# Crystals of space group P-6m2, calculated formation energy, volume per atom and density

This entry records formation energy, volume per atom and density for 13 crystals of space group P-6m2. None of the values are measured: each comes from an optB88-vdW calculation in CP2K 2026.2.

| crystal | formation energy (eV/atom) | volume per atom (Å³) | density (g/cm³) |
|---|---|---|---|
| Ta6AlSiC4 | -0.6402 | 13.113 | 12.5 |
| TiNbAlC | -0.6926 | 14.265 | 5.2 |
| Hf6AlSiC4 | -1.0052 | 14.821 | 11.0 |
| TaReS4 | -0.9399 | 18.780 | 7.3 |
| TaMo3S8 | -1.1190 | 18.834 | 5.3 |
| TaNb3S8 | -1.2736 | 20.013 | 5.0 |
| Sc2AlAs3 | -0.9449 | 20.624 | 4.6 |
| WMoTe2S2 | -0.5092 | 22.401 | 7.4 |
| Y4As2S3 | -1.8276 | 25.566 | 4.3 |
| Y4SbAsS3 | -1.7576 | 26.325 | 4.5 |
| Y4Sb2S3 | -1.7269 | 27.647 | 4.6 |
| ZnSnS2 | -0.5786 | 28.213 | 3.7 |
| ZnSnSeS | -0.4246 | 30.562 | 4.0 |

Density runs from 3.7 g/cm³ for ZnSnS2 up to 12.5 g/cm³ for Ta6AlSiC4. On the whole, crystals with a larger volume per atom have a lower density. The tendency is not without exceptions.

Compare WMoTe2S2 and TiNbAlC. Although WMoTe2S2 has the larger volume per atom (22.401 Å³, with 14.265 Å³ for TiNbAlC), its density is higher, at 7.4 g/cm³ against 5.2 g/cm³. The higher density of WMoTe2S2 comes entirely from its heavier atoms (99.85 u on average, against 44.94 u for TiNbAlC), which more than make up for the larger volume per atom.

A caution: some of these crystals exist only on paper, and calculations like these cannot show whether they can be made.